Computed band gap and net spin moment per atom for crystals that contain sodium

For 8 crystals that contain sodium, the band gap and net spin moment per atom have been calculated with r2SCAN, using GPAW. The results are collected in the table below. The mean atomic mass is given by the composition and is therefore independent of the calculations reported here.

```
crystal	band gap (eV)	mean atomic mass (u)	net moment per atom (μB)
NaFeO2 (R-3m)	0.9	27.71	1.25
Na4FeO3 (Cc)	0.9	24.48	0.50
NaSc2FeO6 (R-3)	1.4	26.47	0.30
Na4CuO3 (Cc)	0.9	25.44	0.12
NaV2O5 (Pmmn)	0.5	25.61	0.12
NaV2O5 (Cmcm)	0.4	25.61	0.12
NaVAgF6 (F-43m)	0.0	32.87	0.11
K3NaCuCl6 (R-3m)	0.0	37.87	0.09
```

Where the band gap is larger, the net spin moment per atom is usually larger too. NaSc2FeO6 and NaFeO2 form an exception: the larger band gap belongs to NaSc2FeO6 (1.4 eV, compared with 0.9 eV), whereas its net spin moment per atom (0.30 μB) is smaller than that of NaFeO2 (1.25 μB). Taking separately the 3 crystals that contain iron, one obtains a mean band gap of 1.1 eV. The other crystals give a mean of 0.4 eV.